### Computed density and volume per atom of crystals that contain carbon

For 19 crystals that contain carbon, the table gives the density and volume per atom. These values come from calculations with AM05, carried out in VASP 6.6.1. The mean atomic mass in the table is taken from the formula rather than from the calculations.

```
crystal       structure  density (g/cm³)  mean atomic mass (u)  volume per atom (Å³)
Si2Ge2PbC          P3m1             6.37                    70                  18.3
Cd2C       antifluorite             8.09                    79                  16.2
SnC              P6_3mc             6.76                    65                  16.0
ZrC              P6_3mc             5.89                    52                  14.6
Sc2CO             P-6m2             3.55                    29                  13.8
Nb2PC          P6_3/mmc             7.09                    57                  13.4
Ta3AlC2        P6_3/mmc            12.63                    99                  13.0
Hf2TaC3           P-3m1            13.59                    96                  11.7
MoSiC2            P-4m2             5.31                    37                  11.6
Ta2NbCN2           Amm2            11.95                    82                  11.5
TaC             WC type            14.21                    96                  11.3
TaNbC2           P4/mmm            11.32                    74                  10.9
SiC                  Cm             3.21                    20                  10.4
SiC                P3m1             3.23                    20                  10.3
Ti2TaC3           P-3m1             8.44                    52                  10.3
AlFe3C            Pm-3m             6.80                    41                  10.1
TiMoCN              R3m             7.22                    42                   9.8
Ti3VWC5             R3m             7.52                    44                   9.7
TiVCN               R3m             5.71                    31                   9.1
```

If we compare the mean atomic mass with the density, we find that the two rise together for the most part. One exception is Si2Ge2PbC compared with Ti3VWC5. Although the mean atomic mass of Si2Ge2PbC is higher, at 70 u against 44 u, its density of 6.37 g/cm³ is lower than the 7.52 g/cm³ of Ti3VWC5. The density of Si2Ge2PbC is below that of Ti3VWC5 even though its atoms are heavier on average. This is explained entirely by the volume per atom, which is 18.3 Å³ for Si2Ge2PbC and 9.7 Å³ for Ti3VWC5, since density is mean atomic mass over that volume. Likewise, when we compare SnC with TiMoCN, SnC has the higher mean atomic mass of the two, at 65 u versus 42 u, whereas its density, 6.76 g/cm³, is lower than that of TiMoCN, which is 7.22 g/cm³. Density is the mean atomic mass over the volume per atom. The atoms of SnC are heavier than those of TiMoCN, but the volume per atom is larger by more, 16.0 Å³ against 9.8 Å³, and so SnC ends up less dense. The density spans from 3.21 g/cm³ for SiC (Cm) up to 14.21 g/cm³ for TaC. The mean density is 12.02 g/cm³ for the 6 crystals that contain tantalum and 5.90 g/cm³ for all the others.